# Results table: outward shift of the neighbours, maximum shift of a host atom and density of states near the Fermi level of selenium vacancies

Calculated with rVV10 in the unnamed plane-wave code, the outward shift of the neighbours, maximum shift of a host atom and density of states near the Fermi level of 12 selenium vacancies are collected in the table below.

```
crystal     crystal structure                                       defect  mean outward shift of neighbours (Å)  max. shift of a host atom (Å)  DOS within 0.4 eV of the Fermi level (states/eV per atom)
PdSe2                    Pa-3                 Se vacancy, cell of 23 atoms                                −0.020                          0.218                                                      0.621
TaMoSe4                    Cm   Se vacancy (site 2 of 4), cell of 35 atoms                                 0.213                          0.481                                                      0.476
Zr2TiSe4S2               P3m1   Se vacancy (site 1 of 4), cell of 35 atoms                                 0.032                          0.116                                                      0.433
Pt5Te2Se8                P3m1   Se vacancy (site 8 of 8), cell of 44 atoms                                 0.005                          0.139                                                      0.360
TaPt3Se4S4               P3m1   Se vacancy (site 4 of 4), cell of 35 atoms                                −0.035                          0.096                                                      0.356
Sn2TeSeS2                  P1   Se vacancy (site 1 of 2), cell of 23 atoms                                 0.020                          0.556                                                      0.333
Hf4TiSe10               P-3m1   Se vacancy (site 4 of 5), cell of 59 atoms                                 0.300                          0.316                                                      0.279
P8TeSe3                  P3m1   Se vacancy (site 1 of 3), cell of 47 atoms                                −0.018                          1.084                                                      0.275
NbWSe4                  P-6m2  Se vacancy (next to 3 Nb), cell of 23 atoms                                 0.183                          0.386                                                      0.271
AuSe                     C2/m   Se vacancy (site 1 of 2), cell of 23 atoms                                −0.285                          0.851                                                      0.255
TaWSe2S2                 P3m1  Se vacancy (next to 3 Ta), cell of 23 atoms                                 0.165                          0.412                                                      0.222
MnSb2Se4                 C2/m   Se vacancy (site 4 of 4), cell of 27 atoms                                −0.119                          0.350                                                      0.222
```

Of all entries, the Se vacancy in Hf4TiSe10 has the largest outward shift of the neighbours at 0.300 Å, while the Se vacancy in AuSe has the smallest at −0.285 Å. Density of states near the Fermi level and outward shift of the neighbours do not appear to be related in any clear way here. Similar density of states near the Fermi level does not guarantee similar outward shift of the neighbours: the Se vacancy in Hf4TiSe10 (0.279 states/eV per atom, 0.300 Å) and the Se vacancy in P8TeSe3 (0.275 states/eV per atom, −0.018 Å) are a case in point.